### A table of substitution energy, gap between filled and empty levels and maximum atomic spin moment for iron-doped crystals that contain aluminium

Consider the 7 iron-doped crystals that contain aluminium in the table below, whose substitution energy, gap between filled and empty levels and maximum atomic spin moment have been obtained from PBEsol calculations run in VASP.

| crystal | crystal structure | defect | substitution energy (eV) | gap between filled and empty levels (eV) | max. spin moment of an atom (μB) |
|---|---|---|---|---|---|
| KAlSiO4 | P6_3 | Fe-doped, cell of 42 atoms | 6.8 | 0.000 | 3.059 |
| AlBN2 | P3m1 | Fe-doped, −1.6% biaxial strain in the (0001) plane, cell of 36 atoms | 3.9 | 0.556 | 3.437 |
| ScAl2N3 | P6_3mc | Fe-doped, cell of 36 atoms | 3.7 | 0.914 | 3.548 |
| GaAl3N4 | P3m1 | Fe-doped, cell of 32 atoms | 2.3 | 0.549 | 3.726 |
| AlGaIn2N4 | P2_1 | Fe-doped, cell of 32 atoms | 2.1 | 0.381 | 3.710 |
| AlGa2P3 | P3m1 | Fe-doped, cell of 24 atoms | 1.9 | 0.000 | 2.431 |
| Mn4Al11 | P-1 | Fe-doped, cell of 30 atoms | 0.8 | 0.000 | 2.191 |

Averaging the gap between filled and empty levels over the 4 crystals that contain nitrogen gives 0.600 eV, compared with 0.000 eV for the rest. The maximum atomic spin moment and the gap between filled and empty levels tend to rise together: where the maximum atomic spin moment is larger, the gap between filled and empty levels is usually larger too. A case that runs against it is Fe-doped GaAl3N4, whose maximum atomic spin moment of 3.726 μB exceeds the 3.548 μB of Fe-doped ScAl2N3, while its gap between filled and empty levels of 0.549 eV is smaller than the value for Fe-doped ScAl2N3, 0.914 eV. Likewise, Fe-doped AlGaIn2N4 has a larger maximum atomic spin moment than Fe-doped AlBN2 (3.710 μB versus 3.437 μB), but its gap between filled and empty levels is smaller, with 0.381 eV for Fe-doped AlGaIn2N4 compared with 0.556 eV for Fe-doped AlBN2.